# Table of band gaps for crystals that contain tantalum

The calculations used HSE06 as implemented in the unnamed code. They were carried out for 11 crystals that contain tantalum. The table gives the resulting band gaps. Each crystal structure was first relaxed with PBEsol. The present values were calculated afterwards. The mean atomic mass is not a result of the calculations. It follows from the formula.

```
crystal           mean atomic mass (u)  band gap (eV)
TaNbTe8 (P422)                   129.5           0.00
TaAg4 (I4/m)                     122.5           0.00
TaCu (CsCl type)                 122.2           0.00
TaAlCoRu (P4mm)                   92.0           0.00
TaAlPb2O6 (Pmm2)                  71.8           2.57
Ba2LaTaO6 (R-3)                   69.1           5.18
LaTaSn2O6 (Pmm2)                  65.3           1.88
LaTaO4 (P2_1)                     64.0           4.08
MgTa2O6 (Amm2)                    53.6           5.29
Ta2NbPO10 (Pmm2)                  46.1           2.00
K2TaNbO6 (I4mm)                   44.8           3.19
```

The 7 crystals that contain oxygen have a mean band gap of 3.46 eV. The others have a mean of 0.00 eV. In most pairs of crystals, the one with the higher mean atomic mass has the smaller band gap. Compare Ba2LaTaO6 with Ta2NbPO10. Ba2LaTaO6 has the higher mean atomic mass of the two, 69.1 u against 46.1 u. Its band gap is still larger, 5.18 eV against 2.00 eV. This pair is an exception.